# Crystals that contain nitrogen: effective hole mass and minimum direct gap

We calculated the effective hole mass and minimum direct gap of 13 crystals that contain nitrogen. The method was r2SCAN. The calculations ran in VASP. Structure relaxation was done separately, with PBE. The column with the mean atomic mass needs no calculation. The formula determines it.

| crystal | structure | mean atomic mass (u) | hole mass (mₑ) | minimum direct gap (eV) |
|---|---|---|---|---|
| YGaN2 | Cm | 46.66 | 1.82 | 2.30 |
| Si3N4 | P31c | 20.04 | 1.40 | 5.33 |
| Al3GaInN5 | R3m | 33.55 | 0.72 | 1.60 |
| AlN | wurtzite | 20.49 | 0.67 | 4.69 |
| Sc5In3N8 | Pmm2 | 42.58 | 0.66 | 1.39 |
| Al2GaB2N5 | R3m | 21.53 | 0.65 | 3.91 |
| Al2BN3 | Immm | 17.80 | 0.57 | 3.94 |
| Sc3In2N5 | I4/mmm | 43.45 | 0.54 | 1.00 |
| Zn4SiGeSn2N8 | P1 | 44.48 | 0.49 | 1.50 |
| Al8P7N | R3m | 27.92 | 0.45 | 1.14 |
| YSc6InN8 | Cmmm | 36.59 | 0.41 | 0.84 |
| Ga2B3PN4 | Imm2 | 25.89 | 0.39 | 1.25 |
| Al4Ga4P7N | Cm | 38.60 | 0.30 | 0.55 |

Crystals with a larger minimum direct gap mostly have a larger effective hole mass as well. An exception is AlN. Its minimum direct gap of 4.69 eV is larger than the 2.30 eV of YGaN2. Its effective hole mass of 0.67 mₑ is smaller than the 1.82 mₑ of YGaN2. Compare Al2BN3 with Al3GaInN5. The minimum direct gap is 3.94 eV for Al2BN3 and 1.60 eV for Al3GaInN5. Al2BN3 thus has the larger minimum direct gap. Its effective hole mass is nevertheless smaller, with 0.57 mₑ versus 0.72 mₑ. This is another exception.